The following table gives calculated band gaps for 11 crystals that contain antimony. The calculations used HSE06 as implemented in VASP. All structures had been relaxed with PBEsol prior to the calculations reported here. Mean atomic masses in the table follow from the formulas and are not outputs of the calculations.

```
crystal	structure	mean atomic mass (u)	band gap (eV)
LuPtSb	half-Heusler	163.9	0.6
Al3SbAs4	P-43m	62.8	0.0
AlSb	Cm	74.4	0.0
BaSrMg4Sb4	P2/m	80.9	1.4
YPtSb	half-Heusler	135.2	0.9
Li5SbO5	C2/m	21.5	4.8
TiRhSb	half-Heusler	90.8	1.5
CsSbO3	cubic perovskite	60.5	0.0
AlGaIn2Sb4	Pm	101.7	0.8
GeSnSb2Te5	Cm	119.2	0.0
K4Sb3Br3	Cm	76.1	0.0
```

Across the table, the mean atomic mass and the band gap vary without a recognizable connection.